Films with (10-10) faces: minimum direct gap, electron affinity and ionisation energy

All values in the table are calculated. They cover the minimum direct gap, electron affinity and ionisation energy of 9 films with (10-10) faces and come from PBE runs in Quantum ESPRESSO. Before the calculations, the structures were relaxed using PBEsol.

| crystal | crystal structure | film | minimum direct gap (eV) | electron affinity (eV) | ionisation energy (eV) |
|---|---|---|---|---|---|
| Si5Se2O8(10-10) | – | 7 Å, Se at the surface | 1.4 | 4.63 | 6.079 |
| BP(10-10) | wurtzite | 5.5 Å | 1.7 | 4.51 | 5.436 |
| AlN(10-10) | wurtzite | 13.5 Å | 2.9 | 2.89 | 5.651 |
| Pb3SeS2(10-10) | P-3m1 | 14.6 Å | 0.8 | 3.94 | 4.712 |
| SiGe(10-10) | wurtzite | 6.8 Å, H-capped | 1.1 | 3.49 | 4.547 |
| CdSe(10-10) | wurtzite | 14.9 Å | 1.1 | 4.58 | 5.633 |
| SiC(10-10) | wurtzite | 5.3 Å, H-capped | 3.5 | 1.66 | 5.085 |
| Sr2MgH6(10-10) | – | 9 Å, H at the surface | 1.6 | 1.26 | 2.835 |
| InN(10-10) | wurtzite | 6.1 Å | 0.7 | 4.53 | 5.184 |

The ionisation energy generally follows the electron affinity: where one is larger, the other is usually higher. Not every pair fits. InN(10-10) has an electron affinity of 4.53 eV and AlN(10-10) one of 2.89 eV, yet the ionisation energy of InN(10-10) (5.184 eV) is lower than that of AlN(10-10) (5.651 eV). The largest electron affinity belongs to Si5Se2O8(10-10) (4.63 eV), the smallest electron affinity to Sr2MgH6(10-10) (1.26 eV). The mean electron affinity is 4.38 eV for the 3 crystals that contain selenium and 3.06 eV for the others.